**Density, lattice parameter b and volume per atom in crystals of space group Pm that contain silicon**

I ran r2SCAN+rVV10 calculations in VASP for 10 crystals of space group Pm that contain silicon, and the table collects the resulting density, lattice parameter b and volume per atom.

| crystal | density (g/cm³) | b (Å) | volume per atom (Å³) |
|---|---|---|---|
| HfPt3Si4 | 11.41 | 3.6219 | 15.94 |
| Si4Sn3C | 4.57 | 3.8587 | 21.83 |
| Pt3WSi4 | 12.25 | 3.4007 | 14.94 |
| NiPd2PtSi4 | 8.53 | 3.4844 | 14.10 |
| Si3Ge11Sn2 | 4.93 | 4.0459 | 23.59 |
| Hf2NbNiSi4 | 8.40 | 3.7271 | 15.34 |
| NiPt7Si7Ge | 11.87 | 3.5758 | 14.80 |
| CoRuSi | 8.84 | 3.7970 | 11.78 |
| ZrHf2NiSi4 | 7.85 | 3.7176 | 16.37 |
| Si5Ge11 | 4.47 | 3.9475 | 21.79 |

If I sort the table by volume per atom, Si3Ge11Sn2 comes out on top at 23.59 Å³ and CoRuSi at the bottom at 11.78 Å³. Crystals with a larger volume per atom mostly turn out to have a lower density. Pt3WSi4 and CoRuSi break the pattern. With 14.94 Å³, Pt3WSi4 has the larger volume per atom (against 11.78 Å³ for CoRuSi), while its density of 12.25 g/cm³ is higher than the 8.84 g/cm³ of CoRuSi. Why is Pt3WSi4 denser than CoRuSi when its volume per atom is larger? Its atoms are heavier on average, 110.2 u compared with 62.7 u. Density is simply the mean atomic mass divided by the volume per atom, and here the mass wins. Splitting the table in two, I get a mean volume per atom of 20.06 Å³ for the 3 crystals that contain germanium and of 15.76 Å³ for the rest.

I should add that calculations of this kind say nothing about whether every one of these crystals can be made. Some exist only on paper.